# Computed volume per atom and density across crystals that contain arsenic

For 18 crystals that contain arsenic, we calculated the volume per atom and density using PET-MAD-S 1.6 as implemented in UPET 0.3.1, and the results are collected here. The mean atomic mass is set by the formula, not by the calculations.

| crystal | structure | mean atomic mass (u) | volume per atom (Å³) | density (g/cm³) |
|---|---|---|---|---|
| Al5As4P | I-4m2 | 46.56 | 22.4 | 3.4 |
| In3As2P | P3m1 | 87.55 | 27.5 | 5.3 |
| Pt2AsN3 | P2_1 | 84.52 | 12.7 | 11.0 |
| RbKAs2F12 | P-1 | 31.40 | 14.4 | 3.6 |
| GaIn5As6 | Cm | 91.11 | 27.4 | 5.5 |
| In2SbAs | P3m1 | 106.58 | 31.6 | 5.6 |
| BAsC2 | Pmm2 | 27.44 | 9.1 | 5.0 |
| BeHgSn2As4 | I-4 | 93.34 | 25.2 | 6.2 |
| Ga3InAs4 | P3m1 | 77.96 | 24.2 | 5.3 |
| Al2Ga2AsP3 | Fmm2 | 45.16 | 21.0 | 3.6 |
| Ga2SbAs | Pmm2 | 84.03 | 25.8 | 5.4 |
| CdGeAsP | I2_12_12_1 | 72.73 | 23.8 | 5.1 |
| BaAgRhAs2 | I-4m2 | 99.59 | 22.6 | 7.3 |
| GaAlAs2 | Cm | 61.64 | 22.9 | 4.5 |
| Al3In3Sb5As | P3m1 | 92.43 | 31.0 | 5.0 |
| Al2Tl2SbAsP2 | Pm | 90.17 | 26.6 | 5.6 |
| AlIn3As2P2 | Cm | 72.90 | 25.6 | 4.7 |
| Al2InSb2As | Cm | 81.20 | 28.8 | 4.7 |

In this set, the density spans 3.4 g/cm³ (Al5As4P) to 11.0 g/cm³ (Pt2AsN3). The mean atomic mass and the density broadly rise together: where the mean atomic mass is higher, the density is mostly higher. For Al3In3Sb5As and Ga2SbAs the pattern is reversed: Al3In3Sb5As leads in mean atomic mass (92.43 u against 84.03 u), yet its density is lower (5.0 g/cm³ against 5.4 g/cm³). Although its atoms are heavier, Al3In3Sb5As is the less dense of the two because they take up more room, with a volume per atom of 31.0 Å³ against 25.8 Å³ for Ga2SbAs. We see the same departure for In2SbAs compared with Pt2AsN3. The mean atomic mass is higher for In2SbAs (106.58 u against 84.52 u), yet the density is lower for In2SbAs (5.6 g/cm³ against 11.0 g/cm³). The lower density of In2SbAs compared with Pt2AsN3 follows from its volume per atom of 31.6 Å³ against 12.7 Å³, which outweighs its heavier atoms. Pt2AsN3 and Ga2SbAs are close in mean atomic mass (84.52 u, 84.03 u) yet far apart in density (11.0 g/cm³, 5.4 g/cm³).